Data memo: density and volume per atom of crystals of space group P4mm that contain oxygen

Calculations with r2SCAN in the unnamed plane-wave code gave the density and volume per atom shown below for 14 crystals of space group P4mm that contain oxygen.

```
crystal     density (g/cm³)  volume per atom (Å³)
CoBiO3                 9.40                11.161
Th2SeSO2               9.05                18.566
SrHf2PbO6              8.79                14.134
YbWSnO6                7.87                13.404
YbZrWO6                7.33                13.698
Zr2Ge2TeO              6.99                18.669
Ba3HfTi2O9             6.86                13.402
Zr2Ge2SO               6.43                16.164
K2TaNbO6               5.80                12.830
W2SO5                  5.52                18.024
Sr2ZrTiO6              5.17                13.192
CaSnO2                 4.44                17.825
LiNbO3                 3.91                12.556
Cr3MoO12               3.34                13.784
```

The data give no clear link between the volume per atom and the density. For reference, density equals mean atomic mass over volume per atom. The factor 1.6605 converts u/Å³ to g/cm³. YbWSnO6 and Sr2ZrTiO6 have nearly the same volume per atom (13.404 Å³ and 13.192 Å³) but clearly different densities (7.87 g/cm³ and 5.17 g/cm³).